### Electron affinity and band gap of films that contain oxygen

Calculations with LDA in SIESTA 5.4.2 gave electron affinity and band gap for 9 films that contain oxygen, as tabulated below. Structural relaxation was done separately, with PBE, before these runs.

```
crystal        crystal structure    film  electron affinity (eV)  band gap (eV)
In2O3(100)                  C2/m  12.9 Å                     6.0            0.7
Al4SiO8(001)                C2/m  14.8 Å                     4.4            2.4
NbNO(001)                 P2_1/c   5.1 Å                     5.1            1.5
MgO(10-10)              wurtzite   8.6 Å                     2.8            2.8
Ta2O5(010)                  Pmmn  19.7 Å                     4.9            0.9
GeO2(001)                 rutile   8.7 Å                     7.0            0.2
CaSnO3(001)                 Pnma   8.4 Å                     5.0            1.1
LiNbO3(11-20)                R3c  10.4 Å                     3.9            3.0
ScAsO4(110)             I4_1/amd   7.2 Å                     5.1            2.9
```

- The table shows a tendency for band gap to be smaller where electron affinity is larger.
- The tendency does not hold for ScAsO4(110) and Ta2O5(010). With electron affinity values of 5.1 eV and 4.9 eV, the band gap of ScAsO4(110) is larger: 2.9 eV against 0.9 eV.
- CaSnO3(001) and ScAsO4(110) have nearly the same electron affinity, 5.0 eV and 5.1 eV, but clearly different band gap: 1.1 eV against 2.9 eV.